Here we have 15 crystals that contain nickel, and for each one the table lists the mean nearest-neighbour distance and density of states near the Fermi level, all calculated with LAK in VASP. Here the calculations say nothing about whether each crystal can be made. Some of them exist only on paper.

```
crystal	structure	mean nearest-neighbour distance (Å)	DOS within 0.2 eV of the Fermi level (states/eV per atom)
NiPt	CsCl type	2.6022	1.6
CoNi2Pt	C2/m	2.5794	0.8
ZrAlNi2	Heusler	2.6670	0.8
AlNi3	Fm-3m	2.4602	0.7
Zr2Ni2Si3Ge	Pm	2.4697	0.5
NiB	NiAs type	1.9265	0.5
Hf2Ni2Si3Ge	Pm	2.4585	0.5
AlNi3	Cu3Au type	2.5304	0.4
NiPdPt2Si4	Pm	2.3910	0.3
NiPtIr2Si4	Pm	2.3863	0.2
NiPd2PtGe2	P-4m2	2.4801	0.2
NiIrSi4	P4/mmm	2.3796	0.2
Ni2Pd2SiGe	P4mm	2.3774	0.2
Ni2Pt2SiGe	P4mm	2.3730	0.1
CoNi2Si6	Immm	2.3144	0.1
```

Of all the crystals here, ZrAlNi2 gives the largest mean nearest-neighbour distance, 2.6670 Å, and NiB the smallest mean nearest-neighbour distance, 1.9265 Å. There's a trend here: go to a larger mean nearest-neighbour distance and the density of states near the Fermi level tends to be higher too. One exception is NiPd2PtGe2 against NiB: NiPd2PtGe2 has the larger mean nearest-neighbour distance (2.4801 Å against 1.9265 Å), yet its density of states near the Fermi level is lower, 0.2 states/eV per atom against 0.5 states/eV per atom. Look at NiPt and CoNi2Pt. Their mean nearest-neighbour distance is nearly the same (2.6022 Å, 2.5794 Å), but the density of states near the Fermi level is not: 1.6 states/eV per atom for NiPt, 0.8 states/eV per atom for CoNi2Pt.